We computed the density of states near the Fermi level and mean nearest-neighbour distance of 17 crystals that contain copper with r2SCAN in VASP. The values are listed below. The column with the mean atomic mass contains no calculated values. These follow from the formula of each crystal.

| crystal | DOS within 0.2 eV of the Fermi level (states/eV per atom) | mean nearest-neighbour distance (Å) | mean atomic mass (u) |
|---|---|---|---|
| InCuGe2O6 (R3) | 0.435 | 1.919 | 42 |
| Zn3Cu2O5 (Imm2) | 0.345 | 1.952 | 40 |
| Cu2O3 (Pn-3m) | 0.844 | 2.011 | 35 |
| GaCuC (half-Heusler) | 0.022 | 2.208 | 48 |
| Cu4SnP4 (P-43m) | 0.463 | 2.306 | 55 |
| Ca2CuCl2O2 (I4/mmm) | 0.118 | 2.323 | 35 |
| TiCuMo (half-Heusler) | 0.382 | 2.595 | 69 |
| NiCu5Sn2 (Pmm2) | 0.327 | 2.600 | 77 |
| Ti2CuW3 (C2) | 0.970 | 2.620 | 118 |
| Cu5AuSn2 (Amm2) | 0.248 | 2.642 | 94 |
| Ti3Ta2Cu5 (P3m1) | 0.931 | 2.644 | 82 |
| CuPbS2 (P4/mmm) | 0.552 | 2.665 | 84 |
| Al2Cu (Immm) | 0.326 | 2.672 | 39 |
| Al4Cu (I4/mmm) | 0.321 | 2.679 | 34 |
| In5Ni4Cu (P4/m) | 0.353 | 2.686 | 87 |
| Cu2AgSn (Pmm2) | 0.266 | 2.738 | 88 |
| InCu (CsCl type) | 0.382 | 2.807 | 89 |

The density of states near the Fermi level is highest for Ti2CuW3 (0.970 states/eV per atom) and lowest for GaCuC (0.022 states/eV per atom). For these crystals, the density of states near the Fermi level and the mean atomic mass appear to vary independently of each other. The mean density of states near the Fermi level is 0.761 states/eV per atom for the 3 crystals that contain titanium and 0.357 states/eV per atom for all other entries.